# Formation energy, effective electron mass and minimum direct gap of crystals that contain carbon

I calculated the formation energy, effective electron mass and minimum direct gap of 11 crystals that contain carbon with r2SCAN in VASP, and the table below lists the results. The mean atomic mass is not a result of the calculations. It follows from the formula.

| crystal | formation energy (eV/atom) | mean atomic mass (u) | electron mass (mₑ) | minimum direct gap (eV) |
|---|---|---|---|---|
| SiSn3C4 (P-43m) | 0.5035 | 54.03 | 0.60 | 2.01 |
| CdAgHCO3 (P-6m2) | -0.8368 | 40.19 | 0.38 | 2.76 |
| LiAlC2O6 (R-3) | -2.1375 | 15.39 | 1.13 | 6.01 |
| Sr2SiCN4 (C2/m) | -0.8204 | 33.92 | 0.59 | 1.97 |
| PbP2H5CI3 (Amm2) | -0.0775 | 55.57 | 0.32 | 1.63 |
| CO2 (P6_222) | -0.6683 | 14.67 | 1.22 | 7.04 |
| Si6GeC5 (P31m) | -0.0640 | 25.10 | 0.34 | 1.86 |
| Si7GeC8 (R3m) | -0.2687 | 22.83 | 0.51 | 3.20 |
| SiC (wurtzite) | -0.3575 | 20.05 | 0.35 | 4.49 |
| Si3SnC2 (P321) | 0.3118 | 37.83 | 0.39 | 1.59 |
| Cd4CCl4 (I4/mmm) | -0.4836 | 67.05 | 0.16 | 1.35 |

The effective electron mass runs from 0.16 mₑ for Cd4CCl4 up to 1.22 mₑ for CO2. On the whole the minimum direct gap goes up with the effective electron mass, with some exceptions. I note Sr2SiCN4 as an exception. Against SiC, it has the larger effective electron mass (0.59 mₑ against 0.35 mₑ), while its minimum direct gap is smaller (1.97 eV against 4.49 eV). Mean effective electron mass: 0.91 mₑ over the 3 crystals that contain oxygen, 0.41 mₑ over all others.